## The volume per atom, Poisson's ratio and transverse speed of sound of crystals of space group P-4m2 that contain sulfur

Here we compare 7 crystals of space group P-4m2 that contain sulfur by their volume per atom, Poisson's ratio and transverse speed of sound. The values are not measured but calculated, with PET-OMat-S+D3(BJ) in UPET.

| crystal | volume per atom (Å³) | Poisson's ratio | transverse speed of sound (km/s) |
|---|---|---|---|
| CuInS2 | 20.9 | 0.352 | 2.24 |
| Zn2SeS | 21.0 | 0.307 | 2.53 |
| Mg2SeS | 24.0 | 0.364 | 2.41 |
| Cd2SeS | 26.9 | 0.370 | 1.71 |
| Cd4TeS3 | 27.4 | 0.382 | 1.64 |
| Hg2SeS | 27.7 | 0.363 | 1.43 |
| Cd2TeS | 29.7 | 0.373 | 1.57 |

Of all the crystals listed, Cd2TeS has the largest volume per atom (29.7 Å³) and CuInS2 the smallest (20.9 Å³). There is a tendency for volume per atom and transverse speed of sound to run in opposite directions: a larger volume per atom generally comes with a lower transverse speed of sound.

Not every pair fits, however. For Zn2SeS and CuInS2 the volume per atom is 21.0 Å³ and 20.9 Å³, and the transverse speed of sound is 2.53 km/s and 2.24 km/s, so the larger volume per atom here goes with the higher transverse speed of sound. Among the crystals listed, 3 contain cadmium. Their volume per atom averages 28.0 Å³, compared with 23.4 Å³ for the others.